Calculated electron affinity and ionisation energy for films that contain sodium

Using GPAW at the PBEsol level, we have calculated the electron affinity and ionisation energy of 12 films that contain sodium, and the table below sets them side by side. The geometries entering these calculations come from a prior relaxation with r2SCAN.

```
crystal         crystal structure    film  electron affinity (eV)  ionisation energy (eV)
NaBiF6(001)                 Fm-3m  13.0 Å                    6.83                    9.63
NaYS2(11-20)                 R-3m   7.9 Å                    2.67                    5.03
NaMoO3F(010)               P2_1/m   3.7 Å                    4.33                    7.92
NaI(110)                rock salt  11.3 Å                    2.53                    5.62
Na3Sb(0001)              P6_3/mmc   4.8 Å                    2.17                    2.79
NaTaN2(11-20)                R-3m   7.8 Å                    2.98                    3.74
NaReO4(001)                I4_1/a   8.7 Å                    4.55                    8.08
NaLuSeS(110)               I4_1md  11.9 Å                    2.86                    4.94
NaNO2(100)                   Imm2   8.9 Å                    3.15                    5.37
Na3BiO4(010)                 P2/c  13.4 Å                    3.73                    4.72
NaInSe2(11-20)               R-3m   7.9 Å                    3.67                    5.43
Na2Se(110)           antifluorite  14.5 Å                    2.65                    4.62
```

Of the crystals in the table, NaBiF6(001) has the highest ionisation energy, 9.63 eV, and Na3Sb(0001) the lowest, 2.79 eV. We can see a general tendency here: where the electron affinity is larger, the ionisation energy is mostly higher as well. The tendency does not hold for Na3BiO4(010) and NaI(110). With a larger electron affinity (3.73 eV against 2.53 eV), Na3BiO4(010) still has a lower ionisation energy (4.72 eV against 5.62 eV).